For this numerical experiment the volume per atom and density of 16 crystals that contain silicon were calculated with PBE, using Quantum ESPRESSO 7.5, and the results are collected in the following table. No calculation was needed for the mean atomic mass, which is obtained directly from the chemical formula.

```
crystal           mean atomic mass (u)  volume per atom (Å³)  density (g/cm³)
SiO2 (P4_2/mnm)                   20.0                 8.009            4.152
Mg3ZnSi4N8 (P1)                   22.7                10.780            3.492
MgZnSi2N4 (Pc)                    25.2                10.703            3.915
Ca6SiCO2 (Fm-3m)                  31.3                19.839            2.616
VSi2 (P6_422)                     35.7                12.773            4.641
Fe2Si5 (P4/mmm)                   36.0                13.220            4.524
Co3NiSi8 (Pmmm)                   38.3                12.889            4.941
WSiO5 (I4mm)                      41.7                15.072            4.595
Co4Si3Ge (R3)                     49.1                11.258            7.239
Nb4Si3C (Pm-3m)                   58.5                15.622            6.217
RuSi (P6_3/mmc)                   64.6                17.105            6.269
Si4Ge7Sn3 (R3m)                   69.8                25.191            4.600
TaSiGeC (R3m)                     73.4                16.967            7.185
Zr2Si3Pb (C2/m)                   79.0                18.964            6.916
HfSiS (P4/nmm)                    79.5                16.765            7.879
TaWSi (Ima2)                     131.0                15.438           14.086
```

The mean atomic mass and the volume per atom broadly rise together: crystals whose mean atomic mass is higher usually also have a larger volume per atom. One pair that departs from this trend is TaWSi and Ca6SiCO2. Although the mean atomic mass of TaWSi is higher (131.0 u compared with 31.3 u), its volume per atom of 15.438 Å³ is smaller than the 19.839 Å³ found for Ca6SiCO2. Of all the crystals listed, Si4Ge7Sn3 shows the largest volume per atom (25.191 Å³) and SiO2 the smallest (8.009 Å³). Calculations of this kind do not show whether all of these crystals can actually be made, and some of them exist only on paper.